**Survey of work function and density of states near the Fermi level across films with (110) faces**

Below are 11 films with (110) faces. For each, the work function and density of states near the Fermi level were calculated with PBEsol, using GPAW.

```
crystal,crystal structure,film,work function (eV),DOS within 0.2 eV of the Fermi level (states/eV per atom)
Hf(110),fcc,14.0 Å,3.403,1.382
Ta2VC3(110),I4/mmm,4.4 Å,3.600,0.447
LuYAgOs(110),F-43m,7.2 Å,3.723,0.751
Li4Cd2AgAu(110),–,"9 Å, Au at the surface",3.835,0.494
YCdPt(110),–,"8 Å, Cd at the surface",3.897,0.645
NbC(110),zinc blende,8.5 Å,3.995,0.428
Ti10Ta5Bi3Sb2(110),–,"12 Å, Sb at the surface",4.286,0.870
WSi2(110),I4/mmm,11.4 Å,4.391,0.471
Cu(110),fcc,18.9 Å,4.441,0.294
In2CuAu3(110),–,"8 Å, In at the surface",4.583,0.399
Au(110),fcc,17.3 Å,5.106,0.283
```

On the whole, the work function is smaller where the density of states near the Fermi level is higher. This is a tendency, not a law. Compare Ti10Ta5Bi3Sb2(110) and Ta2VC3(110). The density of states near the Fermi level of Ti10Ta5Bi3Sb2(110) is higher, at 0.870 states/eV per atom against 0.447 states/eV per atom. Yet its work function is larger: 4.286 eV against 3.600 eV. At the top of the range lies Au(110), with a work function of 5.106 eV. At the bottom lies Hf(110), with 3.403 eV.